For 16 crystals that contain calcium, the effective electron mass and maximum zone-centre phonon frequency without LO shift were calculated with PBE in the unnamed plane-wave code and collected in the table below. The mean atomic mass came from the formula alone and needed no calculation.

| crystal | electron mass (mₑ) | max. phonon at Γ, no LO shift (cm⁻¹) | mean atomic mass (u) |
|---|---|---|---|
| Ca2NbBiO6 (Amm2) | 0.94 | 823 | 48 |
| SrCaHf2O6 (I-42m) | 0.85 | 801 | 58 |
| Sr3CaNb2O9 (P-3m1) | 0.78 | 833 | 42 |
| CaSnB2O6 (R-3) | 0.71 | 1199 | 28 |
| NaCa2LaTi4O12 (P-42m) | 0.69 | 800 | 31 |
| CaMnS2 (I4_1/amd) | 0.67 | 280 | 40 |
| Ca2ZrHfO6 (P4/mmm) | 0.53 | 800 | 45 |
| CaHfO3 (cubic perovskite) | 0.52 | 602 | 53 |
| Ca2BrCl3 (P-6m2) | 0.51 | 278 | 44 |
| SrCaHf2O6 (P4/mmm) | 0.51 | 828 | 58 |
| CaTe (rock salt) | 0.36 | 150 | 84 |
| SrCaSi (Pnma) | 0.21 | 232 | 52 |
| SrCaSn2O6 (Pmm2) | 0.20 | 724 | 46 |
| BaCaSn2O6 (P4/mmm) | 0.17 | 741 | 51 |
| Ca2CdHgS4 (P3m1) | 0.15 | 313 | 65 |
| Ca2Zn3Te3Se2 (R3m) | 0.14 | 253 | 82 |

No crystal in the table exceeded Ca2NbBiO6 in effective electron mass, which came to 0.94 mₑ, and none fell below Ca2Zn3Te3Se2, at 0.14 mₑ. Crystals with a larger effective electron mass tended to have a higher maximum zone-centre phonon frequency without LO shift as well.

Not every crystal followed this tendency. Ca2BrCl3, with an effective electron mass of 0.51 mₑ, had a larger effective electron mass than BaCaSn2O6 (0.17 mₑ), yet its maximum zone-centre phonon frequency without LO shift of 278 cm⁻¹ was lower than the 741 cm⁻¹ of BaCaSn2O6. A mean effective electron mass of 0.59 mₑ was found for the 10 crystals that contain oxygen, compared with 0.34 mₑ for the remainder.

Some of these crystals exist only on paper, and calculations of this kind did not show whether all of them can be made.